Lattice parameter a and Poisson's ratio across crystals of the NiAs type

Here we have 8 crystals of the NiAs type, and for each one the table lists the lattice parameter a and Poisson's ratio, which we calculated with PBE in the unnamed plane-wave code.

\begin{tabular}{lrr}
\hline
crystal & a (Å) & Poisson's ratio \\
\hline
TaN & 2.9677 & 0.2370 \\
NbN & 2.9837 & 0.2440 \\
NbC & 3.1181 & 0.3025 \\
ZrN & 3.1926 & 0.2559 \\
InN & 3.2972 & 0.3984 \\
NbP & 3.4382 & 0.3351 \\
SiGe & 3.8114 & 0.3347 \\
CdTe & 4.3375 & 0.4232 \\
\hline
\end{tabular}

For lattice parameter a, the two ends are CdTe at 4.3375 Å and TaN at 2.9677 Å. There's a tendency here. Where the lattice parameter a is larger, the Poisson's ratio is usually higher as well.

Not every crystal fits, though. SiGe has a lattice parameter a of 3.8114 Å against 3.2972 Å for InN, but its Poisson's ratio, at 0.3347, is lower than the 0.3984 of InN. Take the 4 crystals that contain nitrogen. Their mean lattice parameter a is 3.1103 Å. For the remaining crystals it's 3.6763 Å.